The distance to the site's neighbours and change in volume per atom of point defects in crystals that contain aluminium

This section treats 11 point defects in crystals that contain aluminium. The table gives their distance to the site's neighbours and change in volume per atom, each computed with rVV10 in the unnamed plane-wave code.

| crystal | crystal structure | defect | mean distance to neighbours (Å) | change in volume (%) |
|---|---|---|---|---|
| Al4Se3S | P3m1 | Ge-doped, cell of 32 atoms | 2.573 | 0.285 |
| Al2GaTe3 | C2/m | Cd-doped, cell of 36 atoms | 2.846 | 0.193 |
| AlB5N6 | Cm | Se-doped, cell of 36 atoms | 2.004 | 3.888 |
| AlGa5In2Se8 | P3m1 | Si-doped, cell of 64 atoms | 2.435 | -0.121 |
| AlGa7Se5S3 | P3m1 | In-doped, cell of 48 atoms | 2.592 | 0.828 |
| Al2SbP | P-4m2 | Si-doped, cell of 32 atoms | 2.440 | -1.642 |
| Al4B4AsN7 | Pm | 14.3% C | 1.510 | 1.440 |
| LiAlO2 | P4_12_12 | Zn-doped, cell of 32 atoms | 2.138 | 3.393 |
| AlGe2SbTe5 | P3m1 | Sn-doped, cell of 36 atoms | 3.096 | 1.453 |
| Al3Ga5Se4S4 | P3m1 | P-doped, cell of 48 atoms | 2.343 | -0.137 |
| AlBP2 | C2/m | C-doped, cell of 48 atoms | 1.869 | -2.498 |

For the distance to the site's neighbours, Sn-doped AlGe2SbTe5 marks the upper end of the table at 3.096 Å, and Al4B4AsN7 with 14.3% C marks the lower end at 1.510 Å. The distance to the site's neighbours does not follow the change in volume per atom in any evident way here. For Al4B4AsN7 with 14.3% C the change in volume per atom is 1.440 %, for Sn-doped AlGe2SbTe5 it is 1.453 %, almost the same. The distance to the site's neighbours, in contrast, differs clearly: 1.510 Å and 3.096 Å. The mean distance to the site's neighbours is 1.794 Å among the 3 crystals that contain boron and 2.558 Å among the others.